## Maximum shift of a host atom and defect formation energy of lithium interstitials

The table lists the maximum shift of a host atom and defect formation energy of 10 lithium interstitials, as calculated with PET-OMat-S in UPET 0.3.1.

\begin{tabular}{lrrrr}
\hline
crystal & crystal structure & defect & max. shift of a host atom (Å) & defect formation energy (eV) \\
\hline
Li4RhH4 & I4/m & Li interstitial, cell of 37 atoms & 0.4 & 1.66 \\
FeAs2 & Pnnm & Li interstitial, cell of 25 atoms & 0.3 & 1.03 \\
YTaO4 & P2/c & Li interstitial, cell of 25 atoms & 0.3 & 0.30 \\
Si & diamond & Li interstitial, cell of 33 atoms & 0.1 & 0.26 \\
SiGe & Cmc2\_1 & Li interstitial, +2.4\% biaxial strain in the (10-10) plane, cell of 33 atoms & 0.1 & -0.15 \\
Si3N4 & P6\_3/m & Li interstitial, cell of 43 atoms & 0.1 & -0.31 \\
Mg3Sb2 & P-3m1 & Li interstitial, cell of 46 atoms & 0.1 & -0.37 \\
Ga2SbAs & P-4m2 & Li interstitial, +2.4\% biaxial strain in the (001) plane, cell of 33 atoms & 0.1 & -0.54 \\
PbSe & I4/mmm & Li interstitial, +1\% biaxial strain in the (001) plane, cell of 33 atoms & 0.3 & -0.73 \\
KSn2Cl5 & I4/mcm & Li interstitial, cell of 33 atoms & 0.5 & -1.07 \\
\hline
\end{tabular}

When the maximum shift of a host atom and the defect formation energy are compared across the table, no consistent relation is found. For the Li interstitial in Li4RhH4, a defect formation energy of 1.66 eV is calculated, which is the highest in the table. The lowest defect formation energy is that of the Li interstitial in KSn2Cl5, -1.07 eV. The defects are neutral, and their energies refer to atoms exchanged with the pure elements.